# Crystals of space group C2/m that contain sulfur: calculated band gaps

The band gaps given here for 8 crystals of space group C2/m that contain sulfur were obtained by calculation, with HSE06@PBE as the method and GPAW 26.7.0 as the code. The geometries entering the workflow had already been relaxed using PBE, not the method of the property calculations. While the other values are calculated, the mean atomic mass is simply obtained from the chemical formula.

```
crystal	band gap (eV)	mean atomic mass (u)
Pb2TeS	1.61	144
ZrZnTl2S4	1.77	87
AgPS3	2.45	47
GePb5Se2S4	0.74	116
As2Te2S	0.58	87
AlGaS3	2.32	39
Zr2PtSnS8	1.32	63
Al2S3	2.66	30
```

Among all entries, Al2S3 shows the largest band gap and As2Te2S the smallest band gap, with values of 2.66 eV and 0.58 eV respectively. Comparing the columns shows that a smaller band gap mostly accompanies a higher mean atomic mass, even if the pattern has exceptions. Not every pair fits the tendency. The mean atomic mass of Pb2TeS (144 u) is higher than that of As2Te2S (87 u), but the band gap of Pb2TeS, 1.61 eV, is larger than the 0.58 eV found for As2Te2S.